**Computed density of states near the Fermi level and density: crystals that contain zirconium**

The density of states near the Fermi level and density of 12 crystals that contain zirconium in this table come from PBE calculations in SIESTA. The mean atomic mass is not a calculated result. It follows from the formula.

```
crystal     structure  DOS within 0.2 eV of the Fermi level (states/eV per atom)  mean atomic mass (u)  density (g/cm³)
ZrSi             Cmmm                                                       0.49                    60            5.408
ZrH2         fluorite                                                       0.47                    31            5.561
Zr3Ti2N5       I4/mmm                                                       0.41                    44            6.436
SrZrAu2Se4       Imm2                                                       0.15                   111            6.664
Zr2CO            R-3m                                                       0.30                    53            6.815
ZrTiMoN3         I4mm                                                       0.49                    46            7.098
CaZrAu2Se4      I-4m2                                                       0.31                   105            7.111
CaZrGa2Pb2       Amm2                                                       0.55                   114            7.381
ZrNi             Cmcm                                                       0.70                    75            7.429
Zr3Hf        P6_3/mmc                                                       0.93                   113            8.078
Zr3Ag3Hg2        Pmm2                                                       0.64                   125           10.160
ZrHf3C4        P4/mmm                                                       0.14                    84           10.993
```

The density is highest for ZrHf3C4, at 10.993 g/cm³, and lowest for ZrSi, at 5.408 g/cm³. Where the density is higher, the mean atomic mass is usually higher too. An exception: ZrHf3C4 has a higher density than CaZrGa2Pb2 (10.993 g/cm³ against 7.381 g/cm³), while its mean atomic mass is lower (84 u against 114 u). Although the atoms of CaZrGa2Pb2 are heavier than those of ZrHf3C4, CaZrGa2Pb2 is less dense. The reason is volume per atom: 25.69 Å³ for CaZrGa2Pb2, 12.74 Å³ for ZrHf3C4. ZrNi and SrZrAu2Se4 likewise go against the tendency. The density of ZrNi is higher (7.429 g/cm³ against 6.664 g/cm³), and still its mean atomic mass is lower (75 u against 111 u). The less dense crystal is SrZrAu2Se4, despite its heavier atoms. Its volume per atom of 27.68 Å³, against 16.76 Å³ for ZrNi, outweighs the extra mass. Volumes from PBE tend to be slightly larger than measured ones. Densities are therefore slightly too low.